Below are volume per atom, band gap and density of 9 crystals that contain calcium. None of the values is measured. They were computed in Quantum ESPRESSO with PBEsol.

\begin{tabular}{lrrrr}
\hline
crystal & structure & volume per atom (Å³) & band gap (eV) & density (g/cm³) \\
\hline
CaTa2Bi2O9 & I4/mmm & 13.11 & 2.18 & 8.7 \\
CaMoO3 & cubic perovskite & 11.96 & 0.00 & 5.1 \\
SrCaTe2 & R-3m & 33.53 & 1.40 & 4.7 \\
CaAlInO4 & R3m & 12.49 & 2.18 & 4.7 \\
Ca3GeSe4 & Pm-3m & 24.50 & 0.72 & 4.3 \\
Ca3GaN3 & P4/mmm & 15.77 & 0.00 & 3.5 \\
Ca2SiO4 & P6\_3mc & 13.68 & 3.27 & 3.0 \\
CaF2 & rutile & 15.67 & 6.83 & 2.8 \\
CaScSiH & P-6m2 & 18.53 & 0.00 & 2.6 \\
\hline
\end{tabular}

By volume per atom, Ca3GaN3 and CaF2 are almost equal, at 15.77 Å³ and 15.67 Å³. By band gap, they are not, at 0.00 eV and 6.83 eV. No clear trend links the volume per atom to the band gap here.